# Results for crystals that contain arsenic: Young's modulus, formation energy and volume per atom

For 9 crystals that contain arsenic, the Young's modulus, formation energy and volume per atom were calculated in UPET at the PET-MAD-S 1.6 level and are listed in the table.

| crystal | Young's modulus (GPa) | formation energy (eV/atom) | volume per atom (Å³) |
|---|---|---|---|
| Nb4AsP3 (P1) | 243 | −1.02 | 16.4 |
| Nb4AsP3 (Cc) | 242 | −1.02 | 16.4 |
| Ga7AsP6 (R3m) | 119 | −0.51 | 20.6 |
| Al6GaInAs2P6 (Cm) | 107 | −0.62 | 21.7 |
| Mg3AsP (Cmme) | 101 | −0.62 | 22.4 |
| Al2InAsP2 (Imm2) | 97 | −0.57 | 22.9 |
| Al3Ga4InAs8 (P3m1) | 95 | −0.48 | 23.5 |
| Mg3SbAs (P2/m) | 51 | −0.61 | 23.7 |
| GaIn4As5 (R3m) | 69 | −0.38 | 27.3 |

Averaged over the 4 crystals that contain gallium, the formation energy is −0.50 eV/atom. For the rest it is −0.77 eV/atom. There is a general tendency for the volume per atom to be larger in crystals where the formation energy is higher. The tendency does not hold for Ga7AsP6 and Mg3AsP. With a formation energy of −0.51 eV/atom against −0.62 eV/atom, Ga7AsP6 still has a volume per atom of 20.6 Å³, which is smaller than the 22.4 Å³ of Mg3AsP.